Worked example: band gap and volume per atom of crystals of space group R-3m that contain sulfur

In this exercise we work with 13 crystals of space group R-3m that contain sulfur, whose band gap and volume per atom were computed at the r2SCAN+rVV10 level in the unnamed code.

| crystal | band gap (eV) | volume per atom (Å³) |
|---|---|---|
| CrAl3Cd2S8 | 1.80 | 19.29 |
| SnS2 | 1.77 | 25.74 |
| HfS2 | 1.42 | 24.56 |
| ZrS2 | 1.24 | 25.05 |
| AlSiS | 1.10 | 21.43 |
| Bi2Te2S | 0.57 | 31.83 |
| Pb2SeS | 0.57 | 27.55 |
| MnS2 | 0.46 | 20.09 |
| Cd2SeS | 0.22 | 21.28 |
| TiS2 | 0.16 | 21.16 |
| GeSb2S4 | 0.00 | 22.66 |
| Ge2SeS | 0.00 | 20.59 |
| Sn2SeS | 0.00 | 25.46 |

If the crystals are sorted by band gap, the volume per atom column does not follow in any clear way.